**Calculated electron–phonon coupling constant, formation energy, longitudinal speed of sound and volume per atom for crystals of space group Cmcm**

For 9 crystals of space group Cmcm, the electron–phonon coupling constant, formation energy, longitudinal speed of sound and volume per atom were calculated at the PBEsol level using the unnamed plane-wave code. The results are collected in the following table.

| crystal | electron–phonon coupling λ | formation energy (eV/atom) | longitudinal speed of sound (km/s) | volume per atom (Å³) |
|---|---|---|---|---|
| Ni2W | 0.18 | -0.11 | 5.520 | 11.99 |
| ZrSi2 | 0.20 | -0.76 | 7.377 | 16.31 |
| NiB | 0.22 | -0.30 | 7.758 | 7.84 |
| NbV2C | 0.26 | -0.42 | 7.931 | 11.59 |
| ZrV2C | 0.33 | -0.37 | 7.254 | 12.50 |
| Rh2W | 0.44 | -0.24 | 5.870 | 14.09 |
| TiV2C | 0.46 | -0.44 | 8.114 | 11.20 |
| Ti3Ru | 0.53 | -0.37 | 6.000 | 15.15 |
| Nb3Mo | 0.83 | -0.06 | 5.316 | 16.84 |

As a rule, though not without exception, a crystal with a higher longitudinal speed of sound has a lower formation energy. The trend does not hold for every pair. NbV2C has the higher longitudinal speed of sound (7.931 km/s against 7.377 km/s), yet its formation energy is higher than that of ZrSi2 (-0.42 eV/atom against -0.76 eV/atom).